# Crystals that contain iron, with maximum atomic spin moment, degree of spin polarisation near the Fermi level and mean nearest-neighbour distance

We calculated the maximum atomic spin moment, degree of spin polarisation near the Fermi level and mean nearest-neighbour distance of 8 crystals that contain iron with PW91, using GPAW 26.7.0. The table collects the results.

```
crystal    structure  max. spin moment of an atom (μB)  degree of spin polarisation (%)  mean nearest-neighbour distance (Å)
Fe3Ge     Cu3Au type                               2.2                            53.65                               2.5784
Fe3Sn     Cu3Au type                               2.3                            22.82                               2.6951
Fe3Sn          Fm-3m                               2.6                            41.98                               2.6054
FeCo       CsCl type                               2.8                            55.90                               2.4668
FeNi3     Cu3Au type                               2.9                            59.09                               2.5052
FeNiAuPt        Pmmm                               3.1                            67.37                               2.6822
FeNiPdPt        Pmmm                               3.1                            55.16                               2.6619
FeO        rock salt                               3.5                            99.26                               2.1573
```

Crystals with a larger maximum atomic spin moment mostly have a higher degree of spin polarisation near the Fermi level too. FeNi3 and FeNiPdPt are one counterexample. The maximum atomic spin moment of FeNiPdPt (3.1 μB) is larger than that of FeNi3 (2.9 μB), but the degree of spin polarisation near the Fermi level of FeNiPdPt (55.16 %) is lower than that of FeNi3 (59.09 %). The degree of spin polarisation near the Fermi level ranges from 22.82 % for Fe3Sn (Cu3Au type) up to 99.26 % for FeO.